**Volume per atom, lattice parameter c and band gap computed for a set of crystals of space group I-42d that contain selenium**

Below are the volume per atom, lattice parameter c and band gap of 15 crystals of space group I-42d that contain selenium. They were calculated with VASP 6.6.1, using r2SCAN.

| crystal | volume per atom (Å³) | c (Å) | band gap (eV) |
|---|---|---|---|
| Be2TeSe | 19.9 | 10.8225 | 2.62 |
| B2SeC | 9.9 | 8.4425 | 1.06 |
| ZnBeSe2 | 19.8 | 10.7220 | 3.16 |
| Ga2GeSe | 23.8 | 11.5828 | 0.80 |
| Hg2TeSe | 32.5 | 12.7572 | 0.00 |
| TlCuSe2 | 25.7 | 11.8532 | 0.00 |
| GaCuSe2 | 21.8 | 11.0989 | 0.56 |
| LiAlSe2 | 23.2 | 10.7536 | 3.54 |
| Mg2TeSe | 29.7 | 12.3537 | 3.01 |
| Cd2TeSe | 31.9 | 12.6868 | 1.02 |
| Ga2SiSe | 23.2 | 11.4846 | 1.38 |
| Cd2SeS | 27.1 | 12.0095 | 1.25 |
| AlAuSe2 | 24.2 | 11.1380 | 0.62 |
| ScCuSe2 | 24.3 | 11.8204 | 1.27 |
| AlCuSe2 | 21.6 | 11.0399 | 1.52 |

A larger volume per atom generally went together with a larger lattice parameter c. LiAlSe2 was an exception when compared with AlCuSe2. Its volume per atom was larger, 23.2 Å³ against 21.6 Å³, and yet its lattice parameter c was smaller, 10.7536 Å against 11.0399 Å. The calculated lattice parameter c was largest for Hg2TeSe (12.7572 Å) and smallest for B2SeC (8.4425 Å).